A table of crystals of space group P4/mmm that contain oxygen with their minimum direct gaps

For 11 crystals of space group P4/mmm that contain oxygen, the minimum direct gaps were calculated with r2SCAN+rVV10, using VASP, and are collected in the table that follows. Before these calculations, the structures were relaxed with a different method, PBEsol. The mean atomic mass is given for reference. It is determined by the formula rather than by the calculations.

\begin{tabular}{lrr}
\hline
crystal & minimum direct gap (eV) & mean atomic mass (u) \\
\hline
Ti2SnPbO6 & 1.2 & 51.8 \\
ZrPbSeO2 & 1.4 & 81.9 \\
TaInGe2O6 & 1.9 & 53.7 \\
CaSc2ZrO6 & 1.8 & 31.7 \\
ZrTiPb2O6 & 2.0 & 64.9 \\
ZrHfO4 & 3.9 & 55.6 \\
BaSr2Hf3O9 & 4.6 & 66.1 \\
Sr2ZrHfO6 & 4.3 & 54.1 \\
Ba2ZrHfO6 & 4.1 & 64.0 \\
Li2TaNbO6 & 2.5 & 38.4 \\
HfSnO4 & 1.5 & 60.2 \\
\hline
\end{tabular}

No consistent connection between the mean atomic mass and the minimum direct gap can be discerned in these data. Averaged over the 5 crystals that contain hafnium, the minimum direct gap is 3.7 eV. For the remaining crystals the mean is 1.8 eV. With mean atomic masses of 53.7 u and 54.1 u, TaInGe2O6 and Sr2ZrHfO6 are almost alike in this respect, yet the minimum direct gap is 1.9 eV for the one and 4.3 eV for the other.